# Results for point defects in crystals that contain arsenic: change in volume per atom and density of states near the Fermi level

Below are the change in volume per atom and density of states near the Fermi level of 12 point defects in crystals that contain arsenic. All values come from PBEsol calculations run in VASP.

| crystal | crystal structure | defect | change in volume (%) | DOS within 0.4 eV of the Fermi level (states/eV per atom) |
|---|---|---|---|---|
| Fe2As | P4/nmm | Zn-doped, cell of 24 atoms | 0.03 | 1.021 |
| LiMnAs | P4/nmm | 25% Sn | 9.19 | 0.553 |
| BaPd2As2 | I4/mmm | Pt-doped, cell of 25 atoms | 0.31 | 0.483 |
| PtAs | NiAs type | 12.5% Ge | −0.41 | 0.474 |
| Nb2AsC | P6_3/mmc | N-doped, cell of 32 atoms | −0.23 | 0.368 |
| AlInAs2 | P-3m1 | 12.5% Sn | 3.79 | 0.365 |
| Sn4As3P | Pm-3m | S-doped, cell of 32 atoms | −0.19 | 0.352 |
| Mg6SnAs | Amm2 | 16.7% Ag | −6.40 | 0.331 |
| Hf2SiAs3 | P-4m2 | 12.5% Zr | 0.34 | 0.291 |
| SrAg4SbAs | R3m | Si-doped, cell of 28 atoms | 0.02 | 0.197 |
| Ga4SbAs2P | R3m | 25% Si | −0.97 | 0.127 |
| Al2AsN | Cm | Sn-doped, cell of 32 atoms | 2.36 | 0.113 |

The data give no clear connection between density of states near the Fermi level and change in volume per atom. At 9.19 %, the change in volume per atom of LiMnAs with 25% Sn is the largest in the set. The change in volume per atom of Mg6SnAs with 16.7% Ag, −6.40 %, is the smallest.